The table lists the electron affinity and ionisation energy of 13 films with (11-20) faces that contain antimony, calculated with LDA in GPAW 26.7.0. The calculations start from structures relaxed earlier with r2SCAN.

```
crystal,crystal structure,film,electron affinity (eV),ionisation energy (eV)
AlGa2SbAs2(11-20),P3m1,4.1 Å,4.0,5.444
AlGa2Sb2As(11-20),P3m1,4.2 Å,4.0,5.302
Ga2InSbAs2(11-20),P3m1,6.4 Å,4.8,5.151
InAlSb2(11-20),P3m1,8.9 Å,4.1,5.131
AlSb(11-20),wurtzite,13.0 Å,4.1,5.127
AlGaSbAs(11-20),R3m,6.3 Å,4.9,5.061
Ga2BSbAs2(11-20),P3m1,9.7 Å,4.5,5.035
Al2GaSb3(11-20),P3m1,8.7 Å,4.3,4.982
SbAs(11-20),R3m,6.1 Å,4.5,4.964
Al3BiSbAs(11-20),P3m1,8.6 Å,4.1,4.836
AlGa2Sb3(11-20),P3m1,6.6 Å,4.7,4.805
AlIn2Sb3(11-20),P3m1,9.1 Å,3.9,4.763
SrHfSb2(11-20),R-3m,8.4 Å,3.8,3.948
```

The electron affinity does not follow the ionisation energy in any clear way here.